### Point defects in crystals that contain sulfur compared by maximum gap near the Fermi level and substitution energy

Listed are 11 point defects in crystals that contain sulfur together with their maximum gap near the Fermi level and substitution energy. The values were calculated in VASP with rev-vdW-DF2.

```
crystal   crystal structure                      defect  max. gap near the Fermi level (eV)  substitution energy (eV)
Mo4Te5S3                 Pm  Se-doped, cell of 24 atoms                                0.54                       0.5
HfSnS4                 P3m1  In-doped, cell of 24 atoms                                0.82                       4.7
Ga2SeS                  R3m  As-doped, cell of 32 atoms                                0.67                       1.7
WMo3S8                 Pmm2  As-doped, cell of 24 atoms                                0.60                       2.0
SnS2              CdI2 type  Te-doped, cell of 27 atoms                                0.90                       0.9
W2TeSe2S               P3m1  Br-doped, cell of 24 atoms                                0.34                       1.3
Ga3InS4                P3m1  Te-doped, cell of 32 atoms                                0.98                       1.0
SbSI                   Pnma  Te-doped, cell of 24 atoms                                1.00                       1.7
ZnSnS2                 R-3m  As-doped, cell of 32 atoms                                0.65                       1.5
MoS2               P6_3/mmc  Cr-doped, cell of 24 atoms                                0.64                       0.8
W2TeS3                 P3m1   P-doped, cell of 24 atoms                                0.29                       1.5
```

The highest substitution energy in the table belongs to In-doped HfSnS4 (4.7 eV), the lowest to Se-doped Mo4Te5S3 (0.5 eV). No consistent relation between the substitution energy and the maximum gap near the Fermi level can be seen in these data. For the subset of 3 crystals that contain tin, the average substitution energy amounts to 2.4 eV, whereas the other crystals give an average of 1.3 eV.